Computed Debye temperature and formation energy for crystals of space group P-6m2

The table lists the Debye temperature and formation energy of 14 crystals of space group P-6m2, all calculated with PET-OMat-S in UPET 0.3.1.

```
crystal     elastic Debye temperature (K)  formation energy (eV/atom)
Na3I2Br                            148.59                       -1.44
TiTa2Nb2N5                         668.91                       -1.26
TaNbVN3                            702.22                       -1.14
TaCrN2                             607.89                       -0.77
Ta2W3CN4                           469.01                       -0.47
LiLa2ZnIn2                         180.59                       -0.40
TaW2Mo2C5                          633.83                       -0.22
Fe3Ge2                             398.03                       -0.07
NbCrC2                             794.31                       -0.03
RhRu3                              490.40                        0.00
FeNi2                              446.46                        0.00
RhRu9                              510.05                        0.00
Fe2CoPd                            276.18                        0.07
Co2AgPd                            328.91                        0.27
```

Across this set, the formation energy does not follow the Debye temperature in any clear way.